## Electron affinity and band gap for films with (11-20) faces

This table holds calculated electron affinity and band gap for 9 films with (11-20) faces. The method was PBE+rVV10L, and the program was VASP 6.6.1. Structures come from an earlier relaxation with PBEsol.

\begin{tabular}{lrrrr}
\hline
crystal & crystal structure & film & electron affinity (eV) & band gap (eV) \\
\hline
BeGeAs2(11-20) & R3m & 7.6 Å & 4.74 & 0.22 \\
SiC3(11-20) & R3m & 4.2 Å & 4.19 & 0.51 \\
InN(11-20) & wurtzite & 7.1 Å & 4.87 & 0.52 \\
PtTeS(11-20) & P3m1 & 3.8 Å & 3.90 & 0.66 \\
ZrSiC2(11-20) & R3m & 6.6 Å & 2.94 & 0.74 \\
InAlN2(11-20) & P3m1 & 9.9 Å & 4.32 & 1.02 \\
Pb2SeS(11-20) & P3m1 & 10.1 Å & 2.98 & 1.42 \\
MgTiBi2O6(11-20) & R-3 & 11.3 Å & 3.72 & 1.97 \\
Ge(11-20) & P6\_3/mmc & 4.0 Å, H-capped & 2.71 & 2.69 \\
\hline
\end{tabular}

In most cases, where the band gap is larger, the electron affinity is smaller. Not all pairs follow the trend. InAlN2(11-20) has a larger band gap than PtTeS(11-20) (1.02 eV vs. 0.66 eV). Its electron affinity is larger, though: 4.32 eV vs. 3.90 eV. Top of the range in band gap: Ge(11-20), 2.69 eV. Bottom: BeGeAs2(11-20), 0.22 eV.